Calculated density of states near the Fermi level and work function for films that contain hafnium

This entry collects the density of states near the Fermi level and work function of 7 films that contain hafnium. All values come from PBE+rVV10L calculations run in VASP. Atomic positions and cells were taken from a prior relaxation with PBE.

```
crystal          crystal structure                    film  DOS within 0.2 eV of the Fermi level (states/eV per atom)  work function (eV)
ZrHf2CN2(001)               I4/mmm                  20.8 Å                                                       0.24               2.590
HfN(001)                 rock salt                   6.8 Å                                                       0.34               2.592
Hf2TiCN2(010)                 Imm2                  11.3 Å                                                       0.36               2.811
HfTiN(100)                  Pmn2_1                   4.7 Å                                                       1.02               3.584
Hf2Ti3N5(110)                    –  8 Å, Hf at the surface                                                       0.55               3.799
HfTiMo2Si4(100)                  –  8 Å, Hf at the surface                                                       0.62               4.098
Hf3Sb(0001)               P6_3/mmc                   7.7 Å                                                       1.11               4.132
```

As a rule, though with exceptions, a crystal whose density of states near the Fermi level is higher also has a larger work function. Among the crystals that break the pattern are HfTiN(100) and Hf2Ti3N5(110), where a higher density of states near the Fermi level for HfTiN(100) (1.02 states/eV per atom against 0.55 states/eV per atom) goes with a smaller work function (3.584 eV against 3.799 eV). The largest work function in the set belongs to Hf3Sb(0001) (4.132 eV), and the smallest belongs to ZrHf2CN2(001) (2.590 eV).